For 10 crystals of space group Pmm2, the mean nearest-neighbour distance and longitudinal speed of sound were calculated with PBEsol using the unnamed code. The results are tabulated below.

| crystal | mean nearest-neighbour distance (Å) | longitudinal speed of sound (km/s) |
|---|---|---|
| AlGa3Bi3P | 2.615 | 3.5 |
| TaMoC2 | 2.201 | 7.1 |
| AlIn3SbAsP2 | 2.521 | 4.5 |
| SnPbTe2 | 3.151 | 3.3 |
| Al5InSb6 | 2.675 | 4.4 |
| Ge7Pb | 2.494 | 4.2 |
| TiWSiC | 2.276 | 6.0 |
| AlGaSbAs | 2.524 | 4.7 |
| ZnHgSeS | 2.422 | 3.7 |
| InAgTeSe | 2.647 | 3.4 |

Crystals with a larger mean nearest-neighbour distance mostly had a lower longitudinal speed of sound. AlGaSbAs and ZnHgSeS were one exception. Although AlGaSbAs had the larger mean nearest-neighbour distance (2.524 Å, against 2.422 Å for ZnHgSeS), its longitudinal speed of sound of 4.7 km/s was higher than the 3.7 km/s of ZnHgSeS. Al5InSb6 and AlGa3Bi3P also went against the trend. Al5InSb6 had the larger mean nearest-neighbour distance of the two (2.675 Å against 2.615 Å), but its longitudinal speed of sound was higher, at 4.4 km/s against 3.5 km/s for AlGa3Bi3P. The highest longitudinal speed of sound in the table was found for TaMoC2, at 7.1 km/s. The lowest longitudinal speed of sound was that of SnPbTe2, at 3.3 km/s.